Calculated formation energy, maximum zone-centre phonon frequency without LO shift and mean nearest-neighbour distance for crystals of space group I422

The table below holds formation energy, maximum zone-centre phonon frequency without LO shift and mean nearest-neighbour distance for 13 crystals of space group I422. All values were calculated with PET-OMat-S using UPET.

```
crystal	formation energy (eV/atom)	max. phonon at Γ, no LO shift (cm⁻¹)	mean nearest-neighbour distance (Å)
Al4CuRu	-0.32	363.3	2.5535
Al4CuRh	-0.42	339.2	2.5686
V2Se8I	-0.44	330.9	2.4884
Co4BC	0.08	528.3	2.0986
NaCuB2Te4	0.19	602.5	2.4823
Al4CuAu	-0.17	276.9	2.6381
In4CuAg	0.01	161.8	2.8859
Sb2Se8I	0.04	167.9	2.6025
NaAgB2S4	-0.41	727.8	2.1303
LaGa3Te4	-0.57	171.0	2.9598
Ni4BC	0.10	486.8	2.1076
In4NiCu	-0.05	177.4	2.7576
Nb2Se8I	-0.56	298.5	2.5380
```

Crystals with a higher maximum zone-centre phonon frequency without LO shift mostly have a smaller mean nearest-neighbour distance. Al4CuRu and V2Se8I go against the trend. Maximum zone-centre phonon frequency without LO shift: 363.3 cm⁻¹ and 330.9 cm⁻¹. Mean nearest-neighbour distance: 2.5535 Å and 2.4884 Å, so the mean nearest-neighbour distance of Al4CuRu is larger. Al4CuRh and Nb2Se8I also go against the trend: Al4CuRh has the higher maximum zone-centre phonon frequency without LO shift (339.2 cm⁻¹ vs. 298.5 cm⁻¹), but its mean nearest-neighbour distance is larger (2.5686 Å vs. 2.5380 Å). Of all entries, NaAgB2S4 has the highest maximum zone-centre phonon frequency without LO shift and In4CuAg the lowest (727.8 cm⁻¹ and 161.8 cm⁻¹).